Results for films that contain germanium: electron affinity, minimum direct gap and ionisation energy

We start with 7 films that contain germanium. Their electron affinity, minimum direct gap and ionisation energy were calculated with PBEsol+D3 in GPAW, and the table shows the results. Before these calculations, the structures had been relaxed with another method, PBEsol.

| crystal | crystal structure | film | electron affinity (eV) | minimum direct gap (eV) | ionisation energy (eV) |
|---|---|---|---|---|---|
| Na2ZnGeO4(010) | C222_1 | 7.7 Å | 2.512 | 2.40 | 4.912 |
| MgGeAs2(010) | Pna2_1 | 12.6 Å | 4.161 | 1.33 | 5.208 |
| ZnGeN2(100) | Pna2_1 | 8.2 Å | 4.447 | 1.27 | 5.649 |
| Si2GeSnC2(010) | Cm | 6.9 Å | 4.579 | 0.46 | 4.816 |
| Ge2SiN4(010) | P2_1/m | 7.6 Å | 4.884 | 1.03 | 5.909 |
| SiGeO4(001) | P2_1 | 21.1 Å | 4.888 | 2.95 | 7.816 |
| Ge3N4(0001) | P6_3/m | 4.6 Å | 5.583 | 0.47 | 6.043 |

Ge3N4(0001) stands out with the largest electron affinity in the table (5.583 eV), while the smallest electron affinity belongs to Na2ZnGeO4(010) (2.512 eV). Crystals with a larger electron affinity tend to have a higher ionisation energy as well, although the trend is not strict. Not every pair follows this pattern. Compare Si2GeSnC2(010) and MgGeAs2(010): Si2GeSnC2(010) has the larger electron affinity, 4.579 eV to 4.161 eV, and still its ionisation energy, 4.816 eV, is lower than the 5.208 eV of MgGeAs2(010). Ge2SiN4(010) and SiGeO4(001) have nearly the same electron affinity, 4.884 eV and 4.888 eV, but clearly different values of ionisation energy: 5.909 eV and 7.816 eV. If we separate out the 3 crystals that contain nitrogen, their electron affinity averages 4.971 eV, against 4.035 eV for the others.